Values of band gaps for 8 crystals of space group I422 are given below. They were computed with GPAW using HSE06@PBE. Input structures: relaxed with r2SCAN. Mean atomic mass is derived from the formula, not from the calculations.

| crystal | mean atomic mass (u) | band gap (eV) |
|---|---|---|
| KNaIn2Te4 | 100.27 | 1.56 |
| NaLiSn4Cl10 | 53.70 | 3.63 |
| KLiSn4I10 | 111.87 | 2.11 |
| KLiSn4Cl10 | 54.71 | 3.75 |
| CsLiSn4Cl10 | 60.57 | 3.76 |
| CsKH2F4 | 31.25 | 8.61 |
| Sr2Hf2TeO5 | 73.98 | 2.92 |
| KLiSn4Br10 | 82.49 | 3.09 |

Among the crystals listed, band gap is largest for CsKH2F4 and smallest for KNaIn2Te4, with 8.61 eV and 1.56 eV respectively. In most cases, the higher the mean atomic mass, the smaller the band gap. The tendency does not hold for CsLiSn4Cl10 compared with NaLiSn4Cl10. Although CsLiSn4Cl10 has the higher mean atomic mass (60.57 u, against 53.70 u for NaLiSn4Cl10), its band gap of 3.76 eV is larger than the 3.63 eV of NaLiSn4Cl10. Series with one element changing down a group: KLiSn4Cl10 3.75 eV, KLiSn4Br10 3.09 eV, KLiSn4I10 2.11 eV. Band gap falls monotonically.